### Calculated longitudinal speed of sound and elastic constant C11: crystals of space group P4/mmm

What the table holds is the longitudinal speed of sound and elastic constant C11 of 16 crystals of space group P4/mmm, and every value comes from a MACE-MPA-0 calculation run in MACE.

| crystal | longitudinal speed of sound (km/s) | C11 (GPa) |
|---|---|---|
| Hf2TaNbC4 | 7.099 | 598.4 |
| CaTiSeO2 | 6.520 | 278.8 |
| Fe8Co7Ni | 6.421 | 285.7 |
| CoRuMo2 | 6.057 | 381.5 |
| Fe2CoNi4Pd | 5.926 | 329.1 |
| TiGa | 5.913 | 208.0 |
| ZrTaPC | 5.832 | 274.6 |
| BaHf2PbO6 | 5.643 | 308.9 |
| Nb2FeRu | 5.276 | 237.5 |
| InFeCo2 | 5.243 | 239.1 |
| Nb2CoIr | 5.168 | 340.9 |
| TiTaRu2 | 5.068 | 324.5 |
| Ga2Fe | 4.500 | 153.2 |
| Sc2PtIr | 4.343 | 192.4 |
| K2BrCl | 3.159 | 43.9 |
| Cs2AuAsI6 | 2.324 | 50.3 |

If we look down the longitudinal speed of sound column, Hf2TaNbC4 has the highest longitudinal speed of sound, 7.099 km/s, while Cs2AuAsI6 has the lowest longitudinal speed of sound, 2.324 km/s. On the whole, elastic constant C11 and longitudinal speed of sound go up together, in the sense that crystals whose elastic constant C11 is higher mostly have a higher longitudinal speed of sound. Take TiTaRu2 and TiGa, though. The elastic constant C11 of TiTaRu2 is higher, 324.5 GPa to 208.0 GPa, but its longitudinal speed of sound, at 5.068 km/s, is lower than the 5.913 km/s of TiGa.